**Crystals of two elements: mean nearest-neighbour distance, band gap and effective hole mass**

The table below lists the mean nearest-neighbour distance, band gap and effective hole mass of 11 crystals of two elements, all calculated with r2SCAN+D3(BJ) in GPAW.

```
crystal     structure  mean nearest-neighbour distance (Å)  band gap (eV)  hole mass (mₑ)
InTe              R3m                               2.8054          0.747           0.185
InTe            P-6m2                               2.8055          0.769           0.184
CuCl      zinc blende                               2.3098          0.969           0.956
Mg2C     antifluorite                               2.3353          1.117           0.392
Li3P           P6/mmm                               2.4369          1.251           0.682
CdTe         wurtzite                               2.8141          1.284           0.249
Li3N           P6/mmm                               2.0013          1.482           1.344
GaS             P-6m2                               2.3356          1.931           0.466
BaO            P4/nmm                               2.5967          3.920           1.719
RbBr        rock salt                               3.4319          4.960           1.465
MgCl2            R-3m                               2.4964          6.447           1.251
```

A larger effective hole mass is usually found in the crystals with a larger band gap, although not in every case. An example that breaks the trend is CdTe, which has a larger band gap than CuCl (1.284 eV and 0.969 eV) but an effective hole mass that is smaller (0.249 mₑ and 0.956 mₑ). Another exception appears when MgCl2 is compared with BaO. Although MgCl2 has the larger band gap of the two (6.447 eV versus 3.920 eV), its effective hole mass of 1.251 mₑ is smaller than the value of 1.719 mₑ found for BaO.